## Calculated band gaps for crystals that contain nitrogen

The band gaps shown here for 6 crystals that contain nitrogen come from PBEsol calculations run in the unnamed code. Mean atomic masses in the table follow from the formulas and are not results of the calculations.

```
crystal  structure  mean atomic mass (u)  band gap (eV)
GaAlN2          Cm                  31.2           2.91
Ge3N4         P31c                  39.1           2.19
LaTiO2N       Imma                  46.6           0.95
NbN          P-6m2                  53.5           0.00
Zr2N      P4_2/mnm                  65.5           0.00
Cd3N2        P-3m1                  73.0           0.00
```

The table shows a tendency for a higher mean atomic mass to go along with a smaller band gap.

With PBEsol, calculated band gaps usually come out smaller than measured values.